The values of density, mean nearest-neighbour distance and band gap shown here for 15 crystals that contain mercury were obtained from calculations with r2SCAN+D4, run in VASP.

| crystal | density (g/cm³) | mean nearest-neighbour distance (Å) | band gap (eV) |
|---|---|---|---|
| HgCl (I4/mmm) | 7.120 | 2.46 | 2.7 |
| Mg3HgTe4 (P-43m) | 4.822 | 2.79 | 1.6 |
| MgHgS2 (P-4m2) | 5.001 | 2.47 | 1.5 |
| MgHgTe2 (P-4m2) | 5.833 | 2.80 | 1.0 |
| Cd2HgS3 (P3m1) | 5.678 | 2.54 | 0.8 |
| HgTe (P3_121) | 8.656 | 2.73 | 0.7 |
| MgCdHg2Te3S (Pm) | 6.197 | 2.66 | 0.4 |
| MgHg3Te4 (P-43m) | 6.814 | 2.80 | 0.4 |
| Cd2HgSe3 (P3m1) | 6.353 | 2.65 | 0.3 |
| Hg4Te3Se (R3m) | 7.803 | 2.77 | 0.0 |
| Hg4Te3Se (P3m1) | 7.788 | 2.77 | 0.0 |
| LaHg2 (P6/mmm) | 11.368 | 3.06 | 0.0 |
| HgS (zinc blende) | 7.469 | 2.56 | 0.0 |
| HgSb (Pbca) | 9.040 | 2.77 | 0.0 |
| Hg6TeSe3S2 (P3m1) | 7.765 | 2.63 | 0.0 |

In most pairs of crystals, the one with the larger band gap has the lower density. The tendency does not hold for HgCl and Cd2HgS3. Although the band gap of HgCl is larger (2.7 eV compared with 0.8 eV), its density of 7.120 g/cm³ is higher than the 5.678 g/cm³ of Cd2HgS3. In density, the table spans from Mg3HgTe4, at 4.822 g/cm³, up to LaHg2, at 11.368 g/cm³.